Results for oxygen vacancies: defect formation energy and maximum shift of a host atom

Below are the defect formation energy and maximum shift of a host atom of 13 oxygen vacancies, all calculated with MACE-MPA-0 in MACE 0.3.16.

| crystal | crystal structure | defect | defect formation energy (eV) | max. shift of a host atom (Å) |
|---|---|---|---|---|
| Mg2ZnO3 | P2_1/m | O vacancy (next to 5 Mg and 1 Zn), cell of 23 atoms | 6.5 | 0.6 |
| Ba2TiNbO6 | P4/mmm | O vacancy (next to 1 Nb and 1 Ti), cell of 29 atoms | 5.9 | 0.1 |
| Mg4Zn3O7 | C2/m | O vacancy (site 4 of 4), cell of 55 atoms | 5.6 | 0.5 |
| Ba2HfO4 | I4/mmm | O vacancy (next to 1 Hf), cell of 34 atoms | 5.5 | 0.2 |
| ScAlO3 | R3c | O vacancy, cell of 69 atoms | 5.5 | 0.3 |
| ZrHf2TiO8 | I-42m | O vacancy (4-fold site), cell of 23 atoms | 5.2 | 0.3 |
| K2TaNbO6 | Pm | O vacancy (site 2 of 5), cell of 29 atoms | 4.8 | 0.3 |
| AlGaIn2O6 | P-6m2 | O vacancy (next to 1 Ga and 3 In), cell of 29 atoms | 4.8 | 0.3 |
| ZnSiO3 | R32 | O vacancy (4-fold site), cell of 39 atoms | 4.6 | 0.7 |
| AlGa2InO6 | Cm | O vacancy (next to 1 Ga), cell of 29 atoms | 4.2 | 0.3 |
| SnO2 | Pbcn | O vacancy, cell of 47 atoms | 4.1 | 0.2 |
| Mg2ZnCdO4 | Pm | O vacancy (next to 1 Cd, 1 Mg and 2 Zn), cell of 31 atoms | 3.9 | 0.7 |
| Cd2SnO4 | Pbam | O vacancy (1-fold site), cell of 27 atoms | 3.5 | 0.1 |

Of all the crystals here, the O vacancy in Mg2ZnO3 has the highest defect formation energy (6.5 eV) and the O vacancy in Cd2SnO4 the lowest (3.5 eV). No clear link shows up between the maximum shift of a host atom and the defect formation energy in this set.